The elastic constant C12 and shear modulus in this table come from PET-OMat-S+D3(BJ) calculations in UPET 0.3.1 and cover 10 crystals of space group R3m.

```
crystal     C12 (GPa)  shear modulus (GPa)
Al4GaP5         55.21                 48.3
Zn3BeSeS3       51.48                 37.4
Zn3CdSeS3       51.28                 26.6
Al2Ga2InP5      49.64                 43.2
Mg2AsCl         43.69                  8.9
Mg2PBr          43.19                 10.7
Cd5TeSe2S2      41.66                 13.4
BiSb3Se6        26.69                 19.9
LuTlPI          15.92                 21.2
HgPbTe2         14.98                  7.2
```

Of all entries, Al4GaP5 has the highest shear modulus, at 48.3 GPa, and HgPbTe2 has the lowest, at 7.2 GPa. On the whole, elastic constant C12 rises with shear modulus in this table, with some exceptions. LuTlPI does not fit the trend. Compared with Mg2AsCl, its shear modulus is higher (21.2 GPa against 8.9 GPa), while its elastic constant C12 is lower (15.92 GPa against 43.69 GPa). BiSb3Se6 and Mg2PBr likewise do not fit. Of the two, BiSb3Se6 has the higher shear modulus, 19.9 GPa as opposed to 10.7 GPa, yet I get an elastic constant C12 of 26.69 GPa for BiSb3Se6, which is lower than the 43.19 GPa of Mg2PBr.